### The lattice parameter a, density, lattice parameter b and formation energy of crystals of space group P2_1/m that contain oxygen

Calculations with PBE in CP2K 2026.2 gave the lattice parameter a, density, lattice parameter b and formation energy of 9 crystals of space group P2_1/m that contain oxygen. These values are collected in the table.

```
crystal	a (Å)	density (g/cm³)	b (Å)	formation energy (eV/atom)
GeSnO4	3.94	5.523	3.9221	-1.3515
ZrGeO4	5.63	5.224	3.7339	-2.4055
HfSnO4	6.11	8.395	3.5300	-2.4537
HfGeO4	5.88	7.431	3.7098	-2.4619
LaHO2	4.50	5.176	3.9749	-2.5538
TaVO5	3.97	5.632	3.7293	-2.5892
YHO2	4.33	4.497	3.6666	-2.6617
ZrNbO4	6.27	6.083	3.5917	-2.8246
ZrSiO4	5.43	4.546	3.6393	-2.8975
```

In lattice parameter a, ZrNbO4 leads the table with 6.27 Å. GeSnO4 comes last with 3.94 Å. Crystals with a larger lattice parameter a mostly have a smaller lattice parameter b. Check ZrGeO4 and YHO2 for yourself. ZrGeO4 has the larger lattice parameter a (5.63 Å, against 4.33 Å for YHO2), yet its lattice parameter b (3.7339 Å) is larger than that of YHO2 (3.6666 Å). Of the crystals listed, 3 contain zirconium. Their lattice parameter a averages 5.78 Å, against 4.79 Å for the others.